This table gives calculated values of the elastic constant C44 and bulk modulus for 17 crystals that contain phosphorus, obtained with PBE+D4 in CP2K 2026.2.

```
crystal      structure  C44 (GPa)  bulk modulus (GPa)
BP            wurtzite        140                 170
InBPN             P3m1         48                 132
GaBP2              R3m         78                 108
AlP           wurtzite         39                  88
Al3AsP2          I-4m2         60                  83
Al2AsP             R3m         40                  80
LaP          rock salt         34                  78
Al2SbP           P-4m2         47                  68
AlIn2AsP2         P3m1         29                  67
InP        zinc blende         42                  65
InP           wurtzite         25                  65
In3AsP2          I-4m2         39                  61
In4SbAsP2        P-4m2         34                  55
In3SbP2           P3m1         21                  54
AlIn2Sb2P         P3m1         21                  52
NaCaIn3P4        P-43m         17                  51
NaSrIn3P4        P-43m          9                  47
```

As a rule, a higher elastic constant C44 goes with a higher bulk modulus, though not in every case. Al2SbP and AlP run against this tendency. Although the elastic constant C44 of Al2SbP is higher, 47 GPa as against 39 GPa, its bulk modulus (68 GPa) is lower than that of AlP (88 GPa). No crystal in the table exceeds the bulk modulus of BP, which is 170 GPa, and none falls below that of NaSrIn3P4, which is 47 GPa.